Calculated density, formation energy, volume per atom and band gap of crystals of 5 elements

The table below lists the density, formation energy, volume per atom and band gap of 14 crystals of 5 elements, calculated with r2SCAN in VASP.

```
crystal         structure  density (g/cm³)  formation energy (eV/atom)  volume per atom (Å³)  band gap (eV)
AlGa2InP2N2            P2             4.70                     -0.3968                16.386          0.000
AlGaIn3As4P            Cm             5.03                     -0.4430                25.500          0.709
ZrHfTi2Si6Ge2          C2             6.02                     -0.4532                15.623          0.000
Ba2NaLiPd2H6        P-3m1             4.68                     -0.5096                15.467          1.622
TiTaVWC2               Pm            10.82                     -0.5816                12.478          0.000
ZrGeSn2Se4S4           C2             3.90                     -0.6130                30.001          1.715
Zr2HfMoC2N2            Pm             8.55                     -0.8572                12.358          0.000
NaSc2AgTe2Se2      P4/mmm             5.47                     -1.1699                24.038          0.000
Zr2Hf2TaNbN6         Amm2            10.84                     -1.7027                11.453          0.000
Li3GaMo2As2O14        P-1             4.37                     -1.9986                11.328          3.337
BaLiLaTeO6          F-43m             6.59                     -2.5636                12.761          3.999
NaHfNbPbO6          F-43m             7.53                     -2.7968                13.186          3.074
NaLaHfTiO6          F-43m             6.41                     -3.4283                12.545          2.906
Y4HfTi2SnO14         C2/m             5.97                     -3.5578                12.298          3.502
```

Crystals with a larger band gap tend to have a lower formation energy, although the trend is not without exceptions. An exception is Ba2NaLiPd2H6. Its band gap (1.622 eV) is larger than that of Zr2Hf2TaNbN6 (0.000 eV), yet its formation energy, -0.5096 eV/atom, is higher than the -1.7027 eV/atom of Zr2Hf2TaNbN6. Crystals that contain oxygen, 5 in number, show a mean band gap of 3.364 eV, while the others show 0.450 eV.